For 9 films that contain iron, the table shows net spin moment per atom and work function. These are results of PBEsol calculations run in VASP.

| crystal | crystal structure | film | net moment per atom (μB) | work function (eV) |
|---|---|---|---|---|
| FeNi(110) | – | 10 Å, Fe at the surface | 1.675 | 4.724 |
| FeCu(11-20) | R-3m | 4.9 Å | 1.354 | 4.320 |
| FeSb2(010) | Pnnm | 6.4 Å | 0.476 | 4.680 |
| Fe3CoNiPd(010) | Cm | 7.2 Å | 1.839 | 4.686 |
| FeCo(110) | – | 8 Å, Fe at the surface | 2.223 | 4.978 |
| Fe2Ni3(100) | – | 7 Å, Fe at the surface | 1.509 | 4.401 |
| LaYFe2Si2(100) | – | 8 Å, Y at the surface | 0.365 | 3.334 |
| LiFeO2(001) | I4_1/amd | 8.1 Å | 0.913 | 4.326 |
| MnFeNiPt(110) | P4mm | 9.5 Å | 1.922 | 4.735 |

Crystals with a larger net spin moment per atom mostly have a larger work function as well. FeCu(11-20) and FeSb2(010) are an exception. The net spin moment per atom of FeCu(11-20), 1.354 μB, exceeds that of FeSb2(010), 0.476 μB, yet the work function of FeCu(11-20) is smaller: 4.320 eV against 4.680 eV.